## Comparing outward shift of the neighbours and maximum shift of a host atom across lithium vacancies

The table below lists the outward shift of the neighbours and maximum shift of a host atom of 11 lithium vacancies, all calculated with PBEsol in VASP 6.6.1.

| crystal | crystal structure | defect | mean outward shift of neighbours (Å) | max. shift of a host atom (Å) |
|---|---|---|---|---|
| LiTaO3 | R-3 | Li vacancy, cell of 39 atoms | 0.09 | 0.15 |
| Li3N | P6/mmm | Li vacancy (6-fold site), cell of 31 atoms | -0.21 | 0.53 |
| LiAlO2 | R-3m | Li vacancy, cell of 27 atoms | 0.05 | 0.06 |
| Li3Al2GaO6 | C2/m | Li vacancy (site 1 of 2), cell of 35 atoms | 0.05 | 0.07 |
| LiNbF6 | R-3 | Li vacancy, cell of 31 atoms | 0.04 | 0.14 |
| Li | R-3m | Li vacancy (site 1 of 2), cell of 47 atoms | -0.04 | 0.08 |
| LiZnP | half-Heusler | Li vacancy, cell of 23 atoms | -0.02 | 0.06 |
| LiAlBr4 | Cmmm | Li vacancy, cell of 47 atoms | -0.05 | 0.12 |
| Li3Sb | P6_3/mmc | Li vacancy (9-fold site), +2.4% biaxial strain in the (0001) plane, cell of 23 atoms | -0.09 | 0.15 |
| Li2ZrWO6 | R3 | Li vacancy (6-fold site), cell of 39 atoms | 0.12 | 0.14 |
| RbLiSe | P4/nmm | Li vacancy, cell of 23 atoms | 0.10 | 0.18 |

The largest outward shift of the neighbours we found belongs to the Li vacancy in Li2ZrWO6, at 0.12 Å. The smallest belongs to the Li vacancy in Li3N, at -0.21 Å. In this table we could not see any clear relation between the maximum shift of a host atom and the outward shift of the neighbours. We split the table into the 4 crystals that contain oxygen and the others. The mean outward shift of the neighbours is 0.08 Å for the first group and -0.04 Å for the second.